Band gaps of crystals of space group P-43m that contain selenium

For 9 crystals of space group P-43m that contain selenium, the following table gives the band gaps as calculated with WC in FLEUR MaX-R8.1. The structures used here come from an earlier relaxation with PBEsol. The mean atomic mass is fixed by the formula, so it is not a calculated result like the rest. With WC, calculated band gaps tend to come out smaller than the measured values.

| crystal | mean atomic mass (u) | band gap (eV) |
|---|---|---|
| Mg3CdSe4 | 62.65 | 1.9 |
| Be4TeSe3 | 50.07 | 1.9 |
| Be4Te3Se | 62.23 | 1.8 |
| Zn4SeS3 | 54.58 | 1.8 |
| NbAg3Se4 | 91.55 | 1.4 |
| Mg3PbSe4 | 74.50 | 1.3 |
| NbCu3Se4 | 74.93 | 1.3 |
| VCu3Se4 | 69.68 | 0.8 |
| NbAu3Se4 | 124.96 | 0.4 |

NbCu3Se4 1.3 eV, NbAg3Se4 1.4 eV, NbAu3Se4 0.4 eV: along this series, where one element moves down its group, the band gap neither rises nor falls all the way. On the whole, crystals with a larger band gap have a lower mean atomic mass, though not every pair follows this.

Not all crystals follow this pattern. The band gap is larger for NbAg3Se4 (1.4 eV) than for VCu3Se4 (0.8 eV), whereas the mean atomic mass of NbAg3Se4 (91.55 u) is higher than that of VCu3Se4 (69.68 u). Mg3CdSe4 and Zn4SeS3 also go against the trend: Mg3CdSe4 has the larger band gap (1.9 eV against 1.8 eV), yet its mean atomic mass of 62.65 u is higher than the 54.58 u of Zn4SeS3. The 3 crystals that contain niobium have a mean band gap of 1.0 eV. The others average 1.6 eV.